Each row is one of 16 films that contain vanadium, with its maximum atomic spin moment and density of states near the Fermi level as calculated with LDA in VASP. One thing to keep in mind is that the structures were relaxed beforehand with a different method, PBEsol.

<table>
<tr><th>crystal</th><th>crystal structure</th><th>film</th><th>max. spin moment of an atom (μB)</th><th>DOS within 0.2 eV of the Fermi level (states/eV per atom)</th></tr>
<tr><td>Ti2V7(111)</td><td>–</td><td>8 Å, Ti at the surface</td><td>0.000</td><td>1.774</td></tr>
<tr><td>V3P2S(10-10)</td><td>–</td><td>8 Å, S at the surface</td><td>0.000</td><td>1.046</td></tr>
<tr><td>V3P2Se(10-10)</td><td>–</td><td>8 Å, Se at the surface</td><td>0.000</td><td>1.057</td></tr>
<tr><td>V3AsP2(10-10)</td><td>–</td><td>8 Å, As at the surface</td><td>0.000</td><td>1.023</td></tr>
<tr><td>V2MnFe(110)</td><td>P4/mmm</td><td>8.0 Å</td><td>0.001</td><td>0.951</td></tr>
<tr><td>VMo2Si5Ge(010)</td><td>Cm</td><td>9.0 Å</td><td>0.236</td><td>0.678</td></tr>
<tr><td>Ti4VSi3(001)</td><td>–</td><td>10 Å, V at the surface</td><td>0.278</td><td>1.003</td></tr>
<tr><td>VFe(110)</td><td>CsCl type</td><td>8.0 Å</td><td>0.295</td><td>1.165</td></tr>
<tr><td>VPt3(100)</td><td>I4/mmm</td><td>7.7 Å</td><td>0.312</td><td>1.228</td></tr>
<tr><td>VSi2(0001)</td><td>P6_222</td><td>10.5 Å</td><td>0.408</td><td>0.851</td></tr>
<tr><td>VAl3(100)</td><td>I4/mmm</td><td>7.5 Å</td><td>0.408</td><td>0.778</td></tr>
<tr><td>V2C(11-20)</td><td>CdI2 type</td><td>7.2 Å</td><td>0.436</td><td>0.766</td></tr>
<tr><td>VCo2Sn(110)</td><td>Heusler</td><td>8.4 Å</td><td>0.652</td><td>1.081</td></tr>
<tr><td>VGe2(0001)</td><td>P6_222</td><td>10.9 Å</td><td>0.906</td><td>0.908</td></tr>
<tr><td>VO2(100)</td><td>rutile</td><td>11.3 Å</td><td>1.102</td><td>0.651</td></tr>
<tr><td>Ti4V2Ni3(111)</td><td>–</td><td>10 Å, V at the surface</td><td>1.670</td><td>1.418</td></tr>
</table>

The 3 crystals that contain phosphorus have a mean maximum atomic spin moment of 0.000 μB, and the rest a mean of 0.516 μB. Here the maximum atomic spin moment doesn't say much about the density of states near the Fermi level, and the two don't line up in any clear way.